Molybdenum vacancies in crystals that contain sulfur: outward shift of the neighbours, maximum shift of a host atom and defect formation energy

For 14 molybdenum vacancies in crystals that contain sulfur we calculated the outward shift of the neighbours, maximum shift of a host atom and defect formation energy with PBE+D3(BJ), using VASP. The results are collected in the table below.

```
crystal,crystal structure,defect,mean outward shift of neighbours (Å),max. shift of a host atom (Å),defect formation energy (eV)
TiMoS4,P-6m2,"Mo vacancy, cell of 23 atoms",0.036,0.06,6.896
WMoS4,P-6m2,"Mo vacancy, +2% biaxial strain in the (0001) plane, cell of 23 atoms",0.016,0.05,6.876
NbMoS4,P-6m2,"Mo vacancy, cell of 23 atoms",0.043,0.06,6.864
MoSeS,P-6m2,"Mo vacancy (next to 6 S), cell of 23 atoms",0.015,0.05,6.832
W2Mo2Se3S5,P3m1,"Mo vacancy (site 1 of 2), cell of 35 atoms",0.071,0.10,6.784
Mo4SeS7,Pm,"Mo vacancy (site 1 of 4), cell of 23 atoms",-0.024,0.49,6.066
Mo2SeS3,P3m1,"Mo vacancy (next to 3 S and 3 Se), cell of 23 atoms",-0.054,0.10,5.808
VMoSe2S2,P3m1,"Mo vacancy, cell of 23 atoms",-0.030,0.10,5.774
WMo3Se2S6,P3m1,"Mo vacancy (site 3 of 3), cell of 35 atoms",-0.028,0.15,5.716
Mo4TeSe3S4,P3m1,"Mo vacancy (site 3 of 4), cell of 35 atoms",0.020,0.18,5.700
WMoSe2S2,Pm,"Mo vacancy (next to 2 S and 4 Se), cell of 23 atoms",-0.025,0.40,5.487
Mo2Se3S,P3m1,"Mo vacancy (next to 6 Se), cell of 23 atoms",-0.081,0.09,5.189
WMoSe3S,P3m1,"Mo vacancy, −2% biaxial strain in the (0001) plane, cell of 23 atoms",-0.097,0.11,4.982
WMoTe2S2,P3m1,"Mo vacancy (next to 3 S and 3 Te), cell of 35 atoms",-0.037,0.20,3.889
```

Broadly speaking, the defect formation energy and the maximum shift of a host atom move in opposite directions: where the former is higher, the latter is usually smaller. The Mo vacancy in Mo4SeS7 and the Mo vacancy in Mo2Se3S depart from this pattern: with 6.066 eV against 5.189 eV, the Mo vacancy in Mo4SeS7 has the higher defect formation energy, yet its maximum shift of a host atom of 0.49 Å is larger than the 0.09 Å found for the Mo vacancy in Mo2Se3S. All defects are treated in the neutral charge state, with the elemental phases as the reservoirs for added or removed atoms.